**Table: maximum atomic spin moment and maximum gap near the Fermi level of point defects in crystals that contain oxygen**

The table below lists 7 point defects in crystals that contain oxygen with their maximum atomic spin moment and maximum gap near the Fermi level. All values were calculated with mBJ in VASP. The atomic positions and cell shapes were relaxed with r2SCAN first.

| crystal | crystal structure | defect | max. spin moment of an atom (μB) | max. gap near the Fermi level (eV) |
|---|---|---|---|---|
| MgCr2O4 | spinel | 12.5% Mn | 3.59 | 1.880 |
| ZnO | wurtzite | Rh-doped, cell of 36 atoms | 2.31 | 2.095 |
| Sr2ZrSnO6 | I4/m | 8.33% N | 0.69 | 3.134 |
| Na3ClO | Pm-3m | S-doped, cell of 40 atoms | 0.12 | 4.858 |
| ZrHfO4 | Pban | In-doped, cell of 24 atoms | 0.09 | 4.993 |
| SiO2 | rutile | 6.25% Na | 0.52 | 5.529 |
| YAsO4 | I4_1/a | Ca-doped, cell of 24 atoms | 0.13 | 5.746 |

The maximum atomic spin moment and the maximum gap near the Fermi level tend to move in opposite directions: where the maximum atomic spin moment is larger, the maximum gap near the Fermi level is usually smaller. An exception: SiO2 with 6.25% Na has a maximum atomic spin moment of 0.52 μB and S-doped Na3ClO one of 0.12 μB, so the maximum atomic spin moment of SiO2 with 6.25% Na is larger. Even so, the maximum gap near the Fermi level of SiO2 with 6.25% Na (5.529 eV) is larger than that of S-doped Na3ClO (4.858 eV).